### Calculated formation energy and mean nearest-neighbour distance of crystals that contain sulfur

In this section we turn to 13 crystals that contain sulfur, whose formation energy and mean nearest-neighbour distance were calculated with LDA using SIESTA 5.4.2 and are set out in the table below.

```json
[
  {"crystal": "ZrHfTiS6 (R3)", "formation energy (eV/atom)": -1.73, "mean nearest-neighbour distance (Å)": 2.444},
  {"crystal": "AlCdS2F (P4/mmm)", "formation energy (eV/atom)": -1.45, "mean nearest-neighbour distance (Å)": 2.242},
  {"crystal": "Ta3WS8 (Imm2)", "formation energy (eV/atom)": -1.35, "mean nearest-neighbour distance (Å)": 2.423},
  {"crystal": "NaTaS3 (Amm2)", "formation energy (eV/atom)": -1.12, "mean nearest-neighbour distance (Å)": 2.402},
  {"crystal": "TaPtSeS3 (Pm)", "formation energy (eV/atom)": -0.79, "mean nearest-neighbour distance (Å)": 2.414},
  {"crystal": "CdPbS2 (Pmmn)", "formation energy (eV/atom)": -0.67, "mean nearest-neighbour distance (Å)": 2.708},
  {"crystal": "GaIn2S4 (P3m1)", "formation energy (eV/atom)": -0.64, "mean nearest-neighbour distance (Å)": 2.444},
  {"crystal": "ZnCd3Se2S2 (Cm)", "formation energy (eV/atom)": -0.62, "mean nearest-neighbour distance (Å)": 2.444},
  {"crystal": "Mo4Te4SeS3 (Pm)", "formation energy (eV/atom)": -0.59, "mean nearest-neighbour distance (Å)": 2.510},
  {"crystal": "Zn3HgPbS5 (R3m)", "formation energy (eV/atom)": -0.56, "mean nearest-neighbour distance (Å)": 2.397},
  {"crystal": "BePbSeS (P3m1)", "formation energy (eV/atom)": -0.48, "mean nearest-neighbour distance (Å)": 2.299},
  {"crystal": "Pt2Te2SeS (P3m1)", "formation energy (eV/atom)": -0.35, "mean nearest-neighbour distance (Å)": 2.567},
  {"crystal": "In2CS (P3m1)", "formation energy (eV/atom)": 0.22, "mean nearest-neighbour distance (Å)": 2.259}
]
```

If one sets the formation energy against the mean nearest-neighbour distance, no consistent pattern emerges for these crystals. A similar mean nearest-neighbour distance does not imply a similar formation energy, as AlCdS2F and In2CS show: their mean nearest-neighbour distances of 2.242 Å and 2.259 Å nearly coincide, while their formation energies are −1.45 eV/atom and 0.22 eV/atom. The highest formation energy in the table belongs to In2CS and the lowest to ZrHfTiS6, the two values being 0.22 eV/atom and −1.73 eV/atom.